Comparison of minimum optical phonon frequency, maximum zone-centre phonon frequency without LO shift and lattice parameter c across crystals of the WC type that contain copper

The values of minimum optical phonon frequency, maximum zone-centre phonon frequency without LO shift and lattice parameter c shown here for 6 crystals of the WC type that contain copper come from PBEsol calculations carried out in the unnamed code.

| crystal | min. optical phonon at Γ (cm⁻¹) | max. phonon at Γ, no LO shift (cm⁻¹) | c (Å) |
|---|---|---|---|
| CuAg | 95 | 218 | 4.3406 |
| CuPt | 99 | 242 | 4.2704 |
| CoCu | 125 | 279 | 4.1716 |
| CuRu | 127 | 263 | 4.2975 |
| CuRh | 114 | 266 | 4.2439 |
| CuIr | 108 | 249 | 4.2695 |

Broadly speaking, crystals whose maximum zone-centre phonon frequency without LO shift is higher mostly have a smaller lattice parameter c. This does not hold for CuRu and CuPt. The maximum zone-centre phonon frequency without LO shift of CuRu is higher (263 cm⁻¹ against 242 cm⁻¹), but its lattice parameter c of 4.2975 Å is larger than the 4.2704 Å of CuPt.